## Lattice parameter c and volume per atom of crystals of space group Amm2 that contain selenium

Calculations with LDA in CP2K 2026.2 gave the lattice parameter c and volume per atom of the 10 crystals of space group Amm2 that contain selenium listed here.

<table>
<tr><th>crystal</th><th>c (Å)</th><th>volume per atom (Å³)</th></tr>
<tr><td>Cd4TeSeS2</td><td>12.0166</td><td>27.30</td></tr>
<tr><td>Mg4Te2SeS</td><td>12.1450</td><td>28.32</td></tr>
<tr><td>Cd2SeS</td><td>12.3338</td><td>22.26</td></tr>
<tr><td>Cd4Te3Se</td><td>12.6662</td><td>31.99</td></tr>
<tr><td>Zn2SeS</td><td>12.3562</td><td>18.88</td></tr>
<tr><td>ZnCdSeS</td><td>12.6094</td><td>19.68</td></tr>
<tr><td>ZnHg3Se4</td><td>11.9477</td><td>26.46</td></tr>
<tr><td>AlCuSe2</td><td>12.8837</td><td>19.41</td></tr>
<tr><td>Y3BiSe2O4</td><td>11.8491</td><td>16.94</td></tr>
<tr><td>Sn2SeS</td><td>11.3246</td><td>23.87</td></tr>
</table>

The volume per atom of a crystal here gave no useful indication of its lattice parameter c. No crystal in the table exceeded AlCuSe2 in lattice parameter c, which came to 12.8837 Å, and none fell below Sn2SeS, at 11.3246 Å. With LDA, volumes usually come out slightly below measured values. The densities recorded here were therefore expected to be slightly too high.